Band gaps for crystals that contain yttrium

The table lists the band gaps of 16 crystals that contain yttrium, calculated with G0W0@PBEsol in VASP 6.6.1. Structures: relaxed with PBEsol before these calculations. Unlike the other columns, the mean atomic mass is not a result of the calculations but of the formula.

| crystal | structure | mean atomic mass (u) | band gap (eV) |
|---|---|---|---|
| YNbO4 | P-4m2 | 40.97 | 2.969 |
| YInN2 | R-3m | 57.94 | 2.400 |
| YNbO4 | P2_1 | 40.97 | 4.049 |
| YNiSb | half-Heusler | 89.79 | 0.826 |
| Y2AlGaO6 | R-3 | 37.05 | 6.982 |
| LaYAl2O6 | R32 | 37.78 | 6.907 |
| LaYO3 | P3m1 | 55.16 | 5.714 |
| YAlO3 | R-3c | 32.78 | 7.263 |
| YScAlInO6 | R3 | 37.17 | 5.035 |
| YVO4 | I4_1/a | 33.97 | 4.757 |
| YAl2GaO6 | R3 | 30.86 | 6.448 |
| YScGaN3 | P3m1 | 40.93 | 1.601 |
| YAl2InO6 | R32 | 35.37 | 3.962 |
| Y2TaNbO8 | P1 | 48.30 | 4.240 |
| Li4YSbO6 | C2 | 27.87 | 5.736 |
| Ba2YBiO6 | Fm-3m | 66.85 | 3.907 |

The band gap tends to be smaller where the mean atomic mass is higher. An exception: the mean atomic mass of LaYO3 is higher than that of YAl2InO6 (55.16 u against 35.37 u), but its band gap is larger (5.714 eV against 3.962 eV). Of the crystals, 13 contain oxygen. Their mean band gap is 5.228 eV, against 1.609 eV for the others.